The following table gives calculated values of the mean nearest-neighbour distance and surface energy for 17 films that contain platinum. All calculations were carried out with PBEsol in VASP.

```
crystal           crystal structure    film  mean nearest-neighbour distance (Å)  surface energy (J/m²)
Hf4CdPt(100)                   C2/m  11.3 Å                               2.7972                  2.722
PtRh(11-20)                    R-3m   6.8 Å                               2.6095                  2.499
CoPt(11-20)                 WC type   9.4 Å                               2.4802                  2.457
FeCoPt(100)                    Imm2   6.6 Å                               2.4499                  2.450
Al2CoPt(001)                   P2_1  14.2 Å                               2.4202                  2.400
Ni4Pt(100)                     C2/m   7.2 Å                               2.4098                  2.310
Ni2Pd3PtSi3(010)               Amm2   5.3 Å                               2.3105                  2.144
FePt(101)                    P4/mmm  10.9 Å                               2.6185                  2.111
Pt2Si(010)                     Pnma   7.3 Å                               2.4076                  1.798
Cu3Pt(111)               Cu3Au type   4.2 Å                               2.5310                  1.756
NiPt5Si3(010)                  Amm2  11.3 Å                               2.3706                  1.714
Pt2SiGe(010)                 P2_1/m   5.5 Å                               2.4043                  1.520
Al3CuPt(11-20)                 P3m1   8.4 Å                               2.4812                  1.374
CePt(110)                      Cmcm   3.6 Å                               2.7086                  1.353
MgAlPt2(001)                   P2_1  10.0 Å                               2.5524                  1.323
Au3Pt(111)               Cu3Au type   9.3 Å                               2.8185                  1.200
Cs2PtC2(11-20)                P-3m1   8.4 Å                               2.1359                  0.319
```

The values of the mean nearest-neighbour distance spanned the range between Cs2PtC2(11-20), with 2.1359 Å, and Au3Pt(111), with 2.8185 Å. The values of the surface energy were scattered without a clear pattern when set against the mean nearest-neighbour distance. The crystals CoPt(11-20) and Al3CuPt(11-20) had nearly the same mean nearest-neighbour distance, 2.4802 Å and 2.4812 Å, but clearly different values of the surface energy: 2.457 J/m² and 1.374 J/m².